For 11 crystals of space group Fm-3m, we report the minimum direct gaps as obtained from calculations with TPSS, run in VASP. Structural relaxation was done in a separate, earlier step with PBE, and the values here were computed on the resulting structures. Unlike the other columns, the mean atomic mass is not calculated in these runs. It is derived from the formula alone.

| crystal | mean atomic mass (u) | minimum direct gap (eV) |
|---|---|---|
| TiSnPb2O6 | 67.7 | 2.564 |
| LiPb2IO6 | 64.4 | 2.475 |
| Ba2HfTiO6 | 59.7 | 2.489 |
| Sr2HfSnO6 | 56.8 | 3.877 |
| Ba2TiSnO6 | 53.7 | 2.885 |
| K2TaNbO6 | 44.8 | 1.810 |
| BaSrTi2O6 | 41.7 | 1.841 |
| Cs2CdFeC6N6 | 36.9 | 4.255 |
| Li3Sb | 35.6 | 2.533 |
| Sr2FeH6 | 26.3 | 1.586 |
| Li3As | 23.9 | 2.505 |

There is no evident connection between the minimum direct gap and the mean atomic mass of the crystals listed here.